# Volume per atom and density across crystals that contain antimony

The table below lists volume per atom and density for 7 crystals that contain antimony, all calculated with PBE+D3(BJ) in VASP 6.6.1.

| crystal | structure | volume per atom (Å³) | density (g/cm³) |
|---|---|---|---|
| Sc3SbTe6 | R3m | 29.2 | 5.810 |
| NbSbTe4 | Pmn2_1 | 27.5 | 7.306 |
| Sb2Se3 | P-3m1 | 27.0 | 5.910 |
| Sb2Se3 | Pnnm | 25.9 | 6.168 |
| Ga2SbAs | P3m1 | 25.8 | 5.401 |
| BiSb5S6 | P3m1 | 24.9 | 5.619 |
| Al2SbP | R3m | 24.4 | 3.516 |

On the whole, crystals with a higher density also have a larger volume per atom, though not every pair follows this. Compare Sb2Se3 (Pnnm) with Sc3SbTe6: density is 6.168 g/cm³ and 5.810 g/cm³, volume per atom is 25.9 Å³ and 29.2 Å³. So Sb2Se3 (Pnnm) has the higher density but the smaller volume per atom. The density follows from two numbers: mean atomic mass in u divided by volume per atom in Å³, times 1.6605 for g/cm³. The density of NbSbTe4 is highest in the table at 7.306 g/cm³, while that of Al2SbP is lowest at 3.516 g/cm³.